For 10 crystals that contain titanium, GPAW calculations at the r2SCAN level give the densities of states near the Fermi level shown below. The structures used here were relaxed with PBE+D3(BJ) in advance. Unlike the other columns, mean atomic mass is taken from the formula rather than calculated.

```json
[
  {"crystal": "TiTaTeS3", "structure": "P3m1", "mean atomic mass (u)": 75, "DOS within 0.2 eV of the Fermi level (states/eV per atom)": 0.67},
  {"crystal": "TiReSe2S2", "structure": "P-6m2", "mean atomic mass (u)": 76, "DOS within 0.2 eV of the Fermi level (states/eV per atom)": 0.51},
  {"crystal": "Ti2As3P2Cl3", "structure": "Cm", "mean atomic mass (u)": 49, "DOS within 0.2 eV of the Fermi level (states/eV per atom)": 0.50},
  {"crystal": "Ti2As3P2I3", "structure": "Cm", "mean atomic mass (u)": 76, "DOS within 0.2 eV of the Fermi level (states/eV per atom)": 0.35},
  {"crystal": "Ti2Se3S", "structure": "P3m1", "mean atomic mass (u)": 61, "DOS within 0.2 eV of the Fermi level (states/eV per atom)": 0.22},
  {"crystal": "TiSeS", "structure": "P3m1", "mean atomic mass (u)": 53, "DOS within 0.2 eV of the Fermi level (states/eV per atom)": 0.18},
  {"crystal": "Ti2SeS3", "structure": "P3m1", "mean atomic mass (u)": 45, "DOS within 0.2 eV of the Fermi level (states/eV per atom)": 0.15},
  {"crystal": "TiSnS4", "structure": "C2/m", "mean atomic mass (u)": 49, "DOS within 0.2 eV of the Fermi level (states/eV per atom)": 0.11},
  {"crystal": "ZrTiP2Cl2", "structure": "Pmm2", "mean atomic mass (u)": 45, "DOS within 0.2 eV of the Fermi level (states/eV per atom)": 0.11},
  {"crystal": "TiS2", "structure": "CdI2 type", "mean atomic mass (u)": 37, "DOS within 0.2 eV of the Fermi level (states/eV per atom)": 0.10}
]
```

Density of states near the Fermi level ranges from 0.10 states/eV per atom for TiS2 to 0.67 states/eV per atom for TiTaTeS3. Crystals with a higher mean atomic mass mostly have a higher density of states near the Fermi level as well. Ti2Se3S and Ti2As3P2Cl3 break the pattern. The mean atomic mass of Ti2Se3S is higher (61 u against 49 u), but its density of states near the Fermi level is lower (0.22 states/eV per atom against 0.50 states/eV per atom). For TiTaTeS3 and Ti2As3P2I3, mean atomic mass is nearly equal (75 u against 76 u), while density of states near the Fermi level differs clearly (0.67 states/eV per atom against 0.35 states/eV per atom).